We run MACE-MPA-0 calculations in MACE on 11 crystals that contain manganese and collect their maximum zone-centre phonon frequency without LO shift, density, minimum optical phonon frequency and mean nearest-neighbour distance in the table below.

| crystal | structure | max. phonon at Γ, no LO shift (cm⁻¹) | density (g/cm³) | min. optical phonon at Γ (cm⁻¹) | mean nearest-neighbour distance (Å) |
|---|---|---|---|---|---|
| MnNiPdPt | Pmmm | 216 | 12.278 | 116.10 | 2.6766 |
| MnFe | WC type | 182 | 8.870 | 122.57 | 2.4471 |
| MnFe4Co2 | Fmm2 | 268 | 8.133 | 52.04 | 2.4496 |
| MnCoSn2 | P2/m | 234 | 8.066 | 57.16 | 2.6338 |
| LaMnFe | Imma | 176 | 7.762 | 58.62 | 2.7865 |
| MnMoB2 | I4_1md | 740 | 7.628 | 137.96 | 2.0296 |
| MnCdO3 | I4/mcm | 516 | 6.561 | -159.74 | 2.0274 |
| La2MnAlO6 | C2/m | 612 | 6.330 | 25.45 | 2.0208 |
| Ti2MnAl2FeNi2 | P-4m2 | 322 | 6.319 | 136.53 | 2.5181 |
| Mn3Co2NiSi6 | Cmmm | 408 | 5.338 | -87.00 | 2.3775 |
| MgMnGe2N4 | Cm | 826 | 4.299 | -166.64 | 1.8969 |

- MnNiPdPt has the highest density in the table, 12.278 g/cm³, and MgMnGe2N4 has the lowest, 4.299 g/cm³.
- The table shows a clear tendency. Crystals whose density is higher mostly have a maximum zone-centre phonon frequency without LO shift that is lower.
- Compare MnMoB2 with Ti2MnAl2FeNi2. With 7.628 g/cm³ against 6.319 g/cm³, MnMoB2 has the higher density, yet its maximum zone-centre phonon frequency without LO shift of 740 cm⁻¹ comes out higher than the 322 cm⁻¹ we find for Ti2MnAl2FeNi2.

Here we follow the usual convention: the table gives imaginary phonon frequencies as negative values. Where one appears, the structure is not stable in this form.